### Density of states near the Fermi level and lattice parameter c of crystals with the wurtzite structure

What follows is a table of 6 crystals with the wurtzite structure with their density of states near the Fermi level and lattice parameter c. None of the values is measured. All were calculated at the rev-vdW-DF2 level using CP2K.

```
crystal	DOS within 0.2 eV of the Fermi level (states/eV per atom)	c (Å)
WAs	1.01	8.91
WP	0.67	8.17
GePb	0.18	7.49
WN	0.68	6.43
WC	0.24	5.99
HfN	0.69	5.62
```

Of all the crystals listed, WAs has the highest density of states near the Fermi level (1.01 states/eV per atom) and GePb the lowest (0.18 states/eV per atom). We see no systematic link between the lattice parameter c and the density of states near the Fermi level among these crystals. If we change only one element and move it down its group, the density of states near the Fermi level does not change in one direction: WN 0.68 states/eV per atom, WP 0.67 states/eV per atom, WAs 1.01 states/eV per atom.